# A comparison of Young's modulus and Debye temperature in crystals of two elements

Using UPET with PET-MAD-S 1.6, the Young's modulus and Debye temperature were calculated for 10 crystals of two elements, and the results are collected in the table below.

```json
[
  {"crystal": "AuSn", "structure": "CsCl type", "Young's modulus (GPa)": 10.5, "elastic Debye temperature (K)": 66},
  {"crystal": "ZrIn3", "structure": "Cu3Au type", "Young's modulus (GPa)": 35.2, "elastic Debye temperature (K)": 149},
  {"crystal": "In4Cu", "structure": "Ccce", "Young's modulus (GPa)": 37.1, "elastic Debye temperature (K)": 159},
  {"crystal": "ThAs", "structure": "CsCl type", "Young's modulus (GPa)": 41.0, "elastic Debye temperature (K)": 137},
  {"crystal": "LiSc", "structure": "CsCl type", "Young's modulus (GPa)": 58.9, "elastic Debye temperature (K)": 399},
  {"crystal": "ThSc", "structure": "P4/mmm", "Young's modulus (GPa)": 61.9, "elastic Debye temperature (K)": 188},
  {"crystal": "YSb", "structure": "rock salt", "Young's modulus (GPa)": 89.5, "elastic Debye temperature (K)": 264},
  {"crystal": "LiZn5", "structure": "P-62m", "Young's modulus (GPa)": 104.7, "elastic Debye temperature (K)": 345},
  {"crystal": "OsSe2", "structure": "Pnnm", "Young's modulus (GPa)": 263.1, "elastic Debye temperature (K)": 399},
  {"crystal": "OsAs2", "structure": "Pnnm", "Young's modulus (GPa)": 315.3, "elastic Debye temperature (K)": 444}
]
```

OsAs2 has the highest Young's modulus in the table (315.3 GPa), while the lowest Young's modulus belongs to AuSn (10.5 GPa). When the crystals are compared, those with a higher Debye temperature usually also show a higher Young's modulus, though there may be exceptions. LiSc departs from this tendency: its Debye temperature is higher than that of YSb (399 K against 264 K), yet its Young's modulus is lower (58.9 GPa against 89.5 GPa).